Using VASP with PBE+U, the formation energy, volume per atom and net spin moment per atom were calculated for 11 crystals that contain europium. The table shows the results. The mean atomic mass is not a result of the calculations. It follows directly from the formula.

```
crystal       structure  formation energy (eV/atom)  mean atomic mass (u)  volume per atom (Å³)  net moment per atom (μB)
EuIn4Pt4       P6_3/mmc                       -0.55                154.62                 21.42                     0.784
Eu2Zn2In         P4/mbm                       -0.29                109.90                 27.64                     2.929
Eu2Ag12As7          P-6                       -0.15                101.09                 20.56                     0.662
Eu2GdRh7B2     P6_3/mmc                       -0.54                100.26                 16.39                     1.764
Eu5Zn2Ga7          Cmcm                       -0.46                 98.47                 24.07                     2.554
EuGa2As2           P2/m                       -0.65                 88.25                 24.81                     1.400
EuTiGe2            Cmmm                       -0.45                 86.27                 22.10                     1.768
EuFe2Co2Ge2        Pnnm                       -0.19                 75.25                 15.18                     0.096
BaEu2MoO6         Fm-3m                       -2.58                 63.32                 17.04                     1.400
Eu2Mn15Ga2C3       R-3m                        0.02                 59.25                 12.76                     0.275
Ca2EuGe3O9          P-1                       -2.73                 39.60                 15.45                     0.467
```

In most cases, a crystal with a larger volume per atom also has a larger net spin moment per atom. EuIn4Pt4 goes against this tendency. Its volume per atom is larger than that of Eu2GdRh7B2 (21.42 Å³ against 16.39 Å³), yet its net spin moment per atom, 0.784 μB, is smaller than the 1.764 μB of Eu2GdRh7B2. The volume per atom ranges from 12.76 Å³ for Eu2Mn15Ga2C3 to 27.64 Å³ for Eu2Zn2In.

These results say nothing about whether every crystal listed can actually be made. Some are known only on paper.